Listed below are the density and volume per atom of 11 crystals that contain iron, as obtained from calculations at the PBEsol level with Quantum ESPRESSO. The mean atomic mass is determined by the formula of each crystal and is therefore independent of the calculations.

| crystal | density (g/cm³) | volume per atom (Å³) | mean atomic mass (u) |
|---|---|---|---|
| FeCoNi4Pt3 (Cm) | 14.169 | 12.172 | 103.87 |
| FeNi2Te4 (spinel) | 7.750 | 20.925 | 97.66 |
| FePdAs2Se2 (P2_1) | 7.796 | 16.686 | 78.34 |
| MnFeNi9Pt (P4mm) | 10.450 | 11.045 | 69.51 |
| Fe13Sn3 (Pm-3m) | 8.903 | 12.615 | 67.63 |
| GaFe3 (Cu3Au type) | 8.422 | 11.694 | 59.31 |
| Fe8Co3Ni (Pm-3m) | 7.231 | 13.057 | 56.85 |
| MnFeNi (P3m1) | 9.228 | 10.165 | 56.49 |
| Fe2Co5Ni2Si (P4/mmm) | 9.117 | 10.051 | 55.18 |
| Cr2FeRuN (P4/mmm) | 8.793 | 10.383 | 54.98 |
| FeB (I4_1/amd) | 7.108 | 7.786 | 33.33 |

Of all entries, FeNi2Te4 has the largest volume per atom and FeB the smallest volume per atom, at 20.925 Å³ and 7.786 Å³ respectively. Crystals with a higher mean atomic mass tend to have a larger volume per atom as well, although the trend is not without exceptions. One departure from the trend concerns MnFeNi9Pt and Fe8Co3Ni. With 69.51 u against 56.85 u, MnFeNi9Pt has the higher mean atomic mass, but its volume per atom (11.045 Å³) is smaller than that of Fe8Co3Ni (13.057 Å³).